With r2SCAN in VASP 6.6.1, the distance to the site's neighbours, substitution energy, maximum gap near the Fermi level and change in volume per atom were calculated for 8 point defects in crystals that contain tin. The results are listed in the table.

```json
[
  {"crystal": "MgGa2SnAs4", "crystal structure": "I-42m", "defect": "Al-doped, cell of 32 atoms", "mean distance to neighbours (Å)": 2.476, "substitution energy (eV)": -0.4, "max. gap near the Fermi level (eV)": 0.87, "change in volume (%)": 0.0},
  {"crystal": "GeSn3O8", "crystal structure": "Immm", "defect": "Cl-doped, cell of 24 atoms", "mean distance to neighbours (Å)": 2.399, "substitution energy (eV)": 4.4, "max. gap near the Fermi level (eV)": 1.06, "change in volume (%)": 7.8},
  {"crystal": "SnS2", "crystal structure": "I4_1/amd", "defect": "Ca-doped, cell of 24 atoms", "mean distance to neighbours (Å)": 2.824, "substitution energy (eV)": -0.6, "max. gap near the Fermi level (eV)": 1.35, "change in volume (%)": 4.2},
  {"crystal": "SiGe2Sn3N8", "crystal structure": "Imm2", "defect": "Al-doped, cell of 28 atoms", "mean distance to neighbours (Å)": 2.061, "substitution energy (eV)": -1.7, "max. gap near the Fermi level (eV)": 1.56, "change in volume (%)": -0.4},
  {"crystal": "Si7SnC8", "crystal structure": "F-43m", "defect": "In-doped, cell of 32 atoms", "mean distance to neighbours (Å)": 2.174, "substitution energy (eV)": 3.6, "max. gap near the Fermi level (eV)": 1.67, "change in volume (%)": 2.7},
  {"crystal": "SnO2", "crystal structure": "Pa-3", "defect": "Ta-doped, cell of 24 atoms", "mean distance to neighbours (Å)": 2.021, "substitution energy (eV)": -2.8, "max. gap near the Fermi level (eV)": 1.81, "change in volume (%)": 1.3},
  {"crystal": "Si2SnN4", "crystal structure": "P2_1/m", "defect": "B-doped, cell of 28 atoms", "mean distance to neighbours (Å)": 1.629, "substitution energy (eV)": 3.4, "max. gap near the Fermi level (eV)": 2.33, "change in volume (%)": -2.1},
  {"crystal": "Ba2TiSnO6", "crystal structure": "Fm-3m", "defect": "In-doped, cell of 40 atoms", "mean distance to neighbours (Å)": 2.158, "substitution energy (eV)": 2.0, "max. gap near the Fermi level (eV)": 3.40, "change in volume (%)": 1.2}
]
```

- The distance to the site's neighbours ranges from 1.629 Å for B-doped Si2SnN4 to 2.824 Å for Ca-doped SnS2.
- In most cases, a larger distance to the site's neighbours goes with a smaller maximum gap near the Fermi level. Exceptions may occur.
- Against this tendency, the maximum gap near the Fermi level of In-doped Ba2TiSnO6 (3.40 eV) is larger than that of Ta-doped SnO2 (1.81 eV), although In-doped Ba2TiSnO6 has a larger distance to the site's neighbours (2.158 Å against 2.021 Å).

All defects are taken as neutral, and their energies refer to atoms exchanged with the pure elements.